**Crystals with the rutile structure: calculated density, lattice parameter c and band gap**

Gathered in the table are 7 crystals with the rutile structure, together with their density, lattice parameter c and band gap as calculated with SIESTA using PW91. Band gaps obtained with PW91 generally fall below the measured values.

\begin{tabular}{lrrr}
\hline
crystal & density (g/cm³) & c (Å) & band gap (eV) \\
\hline
MnF2 & 3.873 & 3.36 & 1.47 \\
PdO2 & 6.878 & 3.21 & 0.00 \\
MgF2 & 2.976 & 3.13 & 6.60 \\
GeO2 & 5.798 & 2.95 & 0.56 \\
NbO2 & 5.761 & 2.93 & 0.00 \\
TaO2 & 9.862 & 2.89 & 0.00 \\
WO2 & 10.573 & 2.71 & 0.00 \\
\hline
\end{tabular}

The largest lattice parameter c in the set belongs to MnF2 (3.36 Å), and the smallest to WO2 (2.71 Å). On the whole, the density and the lattice parameter c move in opposite directions: where the density is higher, the lattice parameter c is usually smaller. One departure from the trend concerns PdO2 and NbO2. Although the density of PdO2 is higher, at 6.878 g/cm³ compared with 5.761 g/cm³, its lattice parameter c is larger, 3.21 Å against 2.93 Å.